# Indium-doped crystals: substitution energy, distance to the site's neighbours and change in volume per atom

For 15 indium-doped crystals we computed the substitution energy, distance to the site's neighbours and change in volume per atom at the PET-OMat-S level in UPET 0.3.1. The results are given in the following table.

```
crystal     crystal structure                      defect  substitution energy (eV)  mean distance to neighbours (Å)  change in volume (%)
MgHg4S5                   R3m  In-doped, cell of 30 atoms                      -1.0                             2.52                  0.11
La2SnPbO6                 R-3  In-doped, cell of 40 atoms                       0.0                             2.29                 -3.14
GeSnSe4                   I-4  In-doped, cell of 30 atoms                       0.1                             2.63                 -0.53
Mg2CdSnSe4             P4/mmm  In-doped, cell of 32 atoms                       0.2                             2.87                  0.59
CdCu2GeTe4              I-42m  In-doped, cell of 40 atoms                       0.3                             2.88                  0.55
Al2CdS4                spinel  In-doped, cell of 28 atoms                       0.8                             2.50                  0.05
Si7Sn                    P3m1  In-doped, cell of 32 atoms                       1.0                             2.55                  2.02
ZnCu2GeS4               I-42m  In-doped, cell of 40 atoms                       1.0                             2.52                  1.67
Si4Ge                    Imma  In-doped, cell of 30 atoms                       1.2                             2.55                  1.77
Sc4Ge3                  I-43d  In-doped, cell of 28 atoms                       1.6                             2.97                  1.61
CoSi2                fluorite  In-doped, cell of 24 atoms                       1.9                             2.47                  4.66
ZrGeO4                 P4/nbm  In-doped, cell of 24 atoms                       2.3                             2.07                  4.23
GeSiC2                  P-4m2  In-doped, cell of 32 atoms                       2.4                             2.17                  2.35
Na3ScCl6               P2_1/c  In-doped, cell of 40 atoms                       4.1                             2.55                  0.57
Si3Ge2SnN8                 C2  In-doped, cell of 28 atoms                       4.2                             2.10                  4.76
```

Looking at the substitution energy, In-doped Si3Ge2SnN8 comes out on top with 4.2 eV, and In-doped MgHg4S5 comes last with -1.0 eV. There is a tendency for a larger change in volume per atom to come with a higher substitution energy, with some exceptions. For In-doped Si7Sn against In-doped Na3ScCl6 it works the other way: the larger change in volume per atom belongs to In-doped Si7Sn (2.02 % against 0.57 %), but the substitution energy of In-doped Si7Sn is lower (1.0 eV against 4.1 eV). If we take only the 3 crystals that contain sulfur, the mean substitution energy is 0.3 eV. For the rest it is 1.6 eV. For the defects, we take the neutral charge state and measure energies against the pure elements as the source and sink of atoms.